## Formation energy, volume per atom and lattice parameter b for a set of crystals of space group Cmcm that contain copper

The table lists the formation energy, volume per atom and lattice parameter b of 12 crystals of space group Cmcm that contain copper, calculated with AM05 in SIESTA.

| crystal | formation energy (eV/atom) | volume per atom (Å³) | b (Å) |
|---|---|---|---|
| TaCu | 0.1145 | 14.469 | 10.41 |
| NbCu | 0.0795 | 14.449 | 10.47 |
| TiCu | -0.0193 | 13.713 | 10.10 |
| NiCu2Sn | -0.0586 | 13.357 | 9.49 |
| ZrCu | -0.1047 | 16.839 | 10.38 |
| ScCu | -0.1897 | 16.891 | 9.91 |
| TlCu2Br3 | -0.4602 | 27.369 | 12.91 |
| NaCu2Br3 | -0.6654 | 27.661 | 13.80 |
| CsCu2Br3 | -0.8713 | 29.315 | 12.78 |
| SrCuBiS3 | -0.9456 | 22.324 | 12.86 |
| SrScCuS3 | -1.7010 | 19.565 | 12.77 |
| SrLuCuS3 | -1.7322 | 20.515 | 12.86 |

Across the table, the formation energy generally falls as the volume per atom rises. TaCu and NiCu2Sn run against this tendency: TaCu has the larger volume per atom (14.469 Å³ against 13.357 Å³), yet its formation energy is higher (0.1145 eV/atom against -0.0586 eV/atom).

The highest formation energy in the table belongs to TaCu, at 0.1145 eV/atom. The lowest formation energy belongs to SrLuCuS3, at -1.7322 eV/atom. Crystals that contain sulfur, 3 in number, average a formation energy of -1.4596 eV/atom. The rest average -0.2417 eV/atom.